### Crystals of two elements: computed densities of states near the Fermi level

Using FLEUR with LDA, the densities of states near the Fermi level were calculated for 14 crystals of two elements, and the table below gives the values. Unlike the other columns, the mean atomic mass is not calculated but follows directly from the formula.

| crystal | mean atomic mass (u) | DOS within 0.2 eV of the Fermi level (states/eV per atom) |
|---|---|---|
| Al2Co (Cmmm) | 38 | 0.427 |
| AlNi2 (P-3m1) | 48 | 0.521 |
| Ag2Cl3 (R-3c) | 64 | 0.975 |
| RhRu2 (C2/c) | 102 | 0.834 |
| ZnAg (P4/mmm) | 87 | 0.236 |
| Cu3Sn (Pmmn) | 77 | 0.258 |
| Pt9Re (P-6m2) | 194 | 1.469 |
| Al5Tl2 (C2/m) | 78 | 0.382 |
| Fe2Pt3 (R-3m) | 139 | 1.221 |
| CuH2 (rutile) | 22 | 0.161 |
| Al5Ga2 (C2/m) | 39 | 0.375 |
| IrRu2 (C2/c) | 131 | 0.761 |
| MoC2 (P6_222) | 40 | 0.334 |
| WMo7 (P2/m) | 107 | 0.630 |

On the whole, a higher density of states near the Fermi level goes with a higher mean atomic mass in this table. Compared with ZnAg, Al2Co has the higher density of states near the Fermi level (0.427 states/eV per atom against 0.236 states/eV per atom). Even so, its mean atomic mass is lower: 38 u against 87 u.